### Estimated Vickers hardness, Debye temperature and lattice thermal conductivity at 300 K of crystals that contain phosphorus

Listed below are estimated Vickers hardness, Debye temperature and lattice thermal conductivity at 300 K of 12 crystals that contain phosphorus. Every value was calculated with PET-OMat-S+D3(BJ) using UPET 0.3.1.

| crystal | structure | estimated Vickers hardness (GPa) | elastic Debye temperature (K) | lattice thermal conductivity at 300 K (W/(m K)) |
|---|---|---|---|---|
| In5AsP4 | Imm2 | 4.45 | 274.3 | 32.07 |
| InP | zinc blende | 4.54 | 284.2 | 66.26 |
| AlGaIn2P4 | P-4m2 | 5.55 | 350.6 | 35.14 |
| Ga4In3P7 | R3m | 5.70 | 342.8 | 28.38 |
| Al2InAsP2 | Imm2 | 5.76 | 374.8 | 23.41 |
| Al3As2P | P3m1 | 6.23 | 418.3 | 50.10 |
| Al2AsP | P3m1 | 6.37 | 440.5 | 47.56 |
| Al2GaAsP2 | I-4m2 | 6.80 | 434.8 | 41.87 |
| AlP | zinc blende | 7.20 | 544.5 | 95.70 |
| Al2InP2N | Imm2 | 7.40 | 457.7 | 25.44 |
| GaP | zinc blende | 7.73 | 426.4 | 111.31 |
| AlGa2P2N | Cm | 9.05 | 499.8 | 29.66 |

At the top of the range, AlGa2P2N reaches an estimated Vickers hardness of 9.05 GPa. At the bottom stands In5AsP4 with 4.45 GPa. On the whole, the crystals with a higher Debye temperature are also those with a higher estimated Vickers hardness, with some exceptions. Al2AsP runs against this: its Debye temperature is higher than that of GaP (440.5 K against 426.4 K), yet its estimated Vickers hardness, 6.37 GPa, is lower than the 7.73 GPa of GaP. Not all of these crystals are known to exist outside calculations. Results of this kind do not show which ones can be made.